For 16 crystals of space group Imm2 that contain tin, PBE calculations in VASP yield the density of states near the Fermi level and volume per atom shown in the table.

\begin{tabular}{lrr}
\hline
crystal & DOS within 0.2 eV of the Fermi level (states/eV per atom) & volume per atom (Å³) \\
\hline
La2AlPtSn2 & 0.7 & 26.890 \\
CaZrSi2Sn2 & 0.5 & 23.858 \\
VSi4SnC4 & 0.4 & 13.275 \\
SrGa2Sn2 & 0.4 & 27.449 \\
NbSi4SnC4 & 0.3 & 13.390 \\
CuAuSn2 & 0.3 & 21.616 \\
GeSn3C2 & 0.3 & 21.575 \\
GeSn2Pb3 & 0.3 & 37.940 \\
Ge3Sn4C3 & 0.2 & 20.916 \\
SiSn8C & 0.2 & 30.269 \\
GeSn8C & 0.2 & 30.679 \\
Ge3Sn4Pb3 & 0.2 & 34.747 \\
Ge3Sn3Pb4 & 0.2 & 35.384 \\
Si4SnPbC4 & 0.2 & 14.241 \\
ZnCdSnO3 & 0.1 & 16.156 \\
Si4GeSnC4 & 0.1 & 13.095 \\
\hline
\end{tabular}

Across the table, the volume per atom and the density of states near the Fermi level vary without a clear connection. VSi4SnC4 and Si4GeSnC4 have nearly the same volume per atom, 13.275 Å³ and 13.095 Å³, but clearly different densities of states near the Fermi level, 0.4 states/eV per atom and 0.1 states/eV per atom.

Averaged over the 6 crystals that contain silicon, the volume per atom is 18.021 Å³. The other crystals average 27.335 Å³. GeSn2Pb3 has the largest volume per atom in the table, at 37.940 Å³, and Si4GeSnC4 the smallest, at 13.095 Å³.